# Computed density of states near the Fermi level and formation energy of selected crystals of space group R3m that contain nitrogen

This table holds calculated density of states near the Fermi level and formation energy for 12 crystals of space group R3m that contain nitrogen. The calculations were done in the unnamed code at the PBEsol level.

| crystal | DOS within 0.2 eV of the Fermi level (states/eV per atom) | formation energy (eV/atom) |
|---|---|---|
| AlGa4As4N | 0.0 | −0.2487 |
| TiNbN2 | 0.5 | −1.2056 |
| TiWCN | 0.3 | −0.7971 |
| AlMo2Si2N5 | 0.2 | −0.6177 |
| In5As3N2 | 0.2 | 0.1065 |
| Ga4SbAs4N | 0.0 | −0.1178 |
| GaInSbN | 0.2 | 0.1143 |
| Ti2InN | 0.6 | −1.1960 |
| ZrTaCN | 0.3 | −1.2269 |
| ZrTi2Cr2N5 | 0.4 | −1.3134 |
| Ti2NbCr2N5 | 0.4 | −1.1960 |
| Ti2GaN | 0.5 | −1.3196 |

The formation energy ranges from −1.3196 eV/atom for Ti2GaN to 0.1143 eV/atom for GaInSbN. As a rule, the density of states near the Fermi level is lower where the formation energy is higher, though the rule is not strict.

One exception is Ti2InN. Its formation energy is higher than that of ZrTi2Cr2N5 (−1.1960 eV/atom against −1.3134 eV/atom), and still its density of states near the Fermi level, at 0.6 states/eV per atom, is higher than that of ZrTi2Cr2N5, at 0.4 states/eV per atom. The 3 crystals that contain arsenic have a mean formation energy of −0.0867 eV/atom. For the others, the mean is −0.9731 eV/atom.